For 8 crystals that contain gallium, band gaps were calculated with vdW-DF-C09 using SIESTA. The results are listed below. Structural relaxation was done separately, with PBEsol, before these runs. Mean atomic mass comes directly from the chemical formula, not from the calculations.

| crystal | structure | band gap (eV) | mean atomic mass (u) |
|---|---|---|---|
| HfGa2 | I4_1/amd | 0.0 | 106.0 |
| Ga3Cd5 | Pmmm | 0.0 | 96.4 |
| GaPd4Ge | P-6m2 | 0.0 | 94.7 |
| Al2Ga3Sb5 | Imm2 | 0.6 | 87.2 |
| Ga3In4As7 | R3m | 0.0 | 85.2 |
| Sr2TaGaN4 | P4mm | 0.7 | 60.2 |
| Y2ScAlGaN5 | Cm | 0.8 | 39.0 |
| AlGaB2N4 | R3m | 2.7 | 21.8 |

The table shows a tendency for mean atomic mass to be lower where band gap is larger. Al2Ga3Sb5 and Ga3In4As7 do not fit this pattern. Band gap is larger for Al2Ga3Sb5 (0.6 eV against 0.0 eV), while its mean atomic mass is higher (87.2 u against 85.2 u). The 3 crystals that contain nitrogen have a mean band gap of 1.4 eV. The others average 0.1 eV.